### Crystals that contain bromine: volume per atom, formation energy and effective hole mass

Below are optB88-vdW results for 6 crystals that contain bromine. The calculations were run in CP2K and give the volume per atom, formation energy and effective hole mass of each crystal.

```
crystal	structure	volume per atom (Å³)	formation energy (eV/atom)	hole mass (mₑ)
Ti2BrN2Cl	Pmm2	17.6	-1.79	0.330
KInBrCl	Amm2	31.7	-1.57	0.404
Ca2AsBr	P-6m2	33.3	-1.56	0.844
Pb3I5Br	P3m1	43.5	-1.11	1.496
Ge3I4Br2	P-3m1	35.2	-0.78	1.560
CdGe2Br6	P-3m1	29.9	-1.00	1.651
```

Crystals with a higher formation energy tend to have a larger effective hole mass. The trend is not strict. Compare Ge3I4Br2 with CdGe2Br6. The formation energy is -0.78 eV/atom for Ge3I4Br2 and -1.00 eV/atom for CdGe2Br6. The effective hole mass, however, is 1.560 mₑ for Ge3I4Br2 and 1.651 mₑ for CdGe2Br6, so that of Ge3I4Br2 is smaller. Of all crystals listed, CdGe2Br6 has the largest effective hole mass (1.651 mₑ). Ti2BrN2Cl has the smallest effective hole mass (0.330 mₑ).